Point defects in crystals that contain oxygen compared by distance to the site's neighbours and density of states near the Fermi level

Using the unnamed code, the distance to the site's neighbours and density of states near the Fermi level of 11 point defects in crystals that contain oxygen were calculated with HISS. The results are set out in the table below.

<table>
<tr><th>crystal</th><th>crystal structure</th><th>defect</th><th>mean distance to neighbours (Å)</th><th>DOS within 0.4 eV of the Fermi level (states/eV per atom)</th></tr>
<tr><td>CdO</td><td>rock salt</td><td>S-doped, cell of 32 atoms</td><td>2.510</td><td>0.00</td></tr>
<tr><td>Sr2RuO4</td><td>I4/mmm</td><td>25% Cl</td><td>2.484</td><td>0.10</td></tr>
<tr><td>Ca2CuO3</td><td>Immm</td><td>In-doped, cell of 30 atoms</td><td>2.021</td><td>0.10</td></tr>
<tr><td>Ba2Nb5O9</td><td>P4/mmm</td><td>Ta-doped, cell of 32 atoms</td><td>2.080</td><td>0.11</td></tr>
<tr><td>RuO2</td><td>P4_2/mnm</td><td>Br-doped, cell of 24 atoms</td><td>2.261</td><td>0.12</td></tr>
<tr><td>SrCuO2</td><td>P4/mmm</td><td>12.5% Al</td><td>1.819</td><td>0.12</td></tr>
<tr><td>Sr2Cu3O5</td><td>Cmmm</td><td>N-doped, cell of 40 atoms</td><td>1.865</td><td>0.13</td></tr>
<tr><td>Ti2O</td><td>CdI2 type</td><td>25% N</td><td>2.090</td><td>0.21</td></tr>
<tr><td>SrCu2O3</td><td>Cmmm</td><td>8.33% F</td><td>2.124</td><td>0.22</td></tr>
<tr><td>NbO</td><td>Pm-3m</td><td>16.7% W</td><td>2.053</td><td>0.29</td></tr>
<tr><td>Sc6In2O</td><td>Fm-3m</td><td>Si-doped, cell of 36 atoms</td><td>3.041</td><td>0.80</td></tr>
</table>

The density of states near the Fermi level and the distance to the site's neighbours of these crystals do not appear to be related in any clear way.